### Surface energy and mean nearest-neighbour distance calculated for films with (010) faces that contain boron

Using MACE 0.3.16, we computed the surface energy and mean nearest-neighbour distance of 8 films with (010) faces that contain boron at the MACE-MPA-0 level. The results are listed in the table.

```
crystal        crystal structure   film  surface energy (J/m²)  mean nearest-neighbour distance (Å)
NbWB2(010)                  Amm2  6.4 Å                  3.252                                 2.06
CoB(010)                    Pnma  4.6 Å                  2.656                                 1.97
VMnB2(010)                  Amm2  9.0 Å                  3.363                                 1.96
FeCoB2(010)               Pmc2_1  7.8 Å                  2.946                                 1.92
FeB4(010)                   Pnnm  7.9 Å                  3.091                                 1.73
AlB3P2N2(010)                 Cm  7.6 Å                  0.658                                 1.68
LaBO3(010)                P2_1/m  5.1 Å                  1.083                                 1.57
AlBN2(010)                    Cm  5.3 Å                  1.499                                 1.53
```

Among the crystals considered, VMnB2(010) has the highest surface energy (3.363 J/m²), whereas AlB3P2N2(010) has the lowest surface energy (0.658 J/m²). For the majority of entries, a crystal whose mean nearest-neighbour distance is larger than that of another also has a higher surface energy. For CoB(010) and FeB4(010) the trend is reversed: CoB(010) has the larger mean nearest-neighbour distance of the two (1.97 Å against 1.73 Å), while its surface energy is lower (2.656 J/m² against 3.091 J/m²).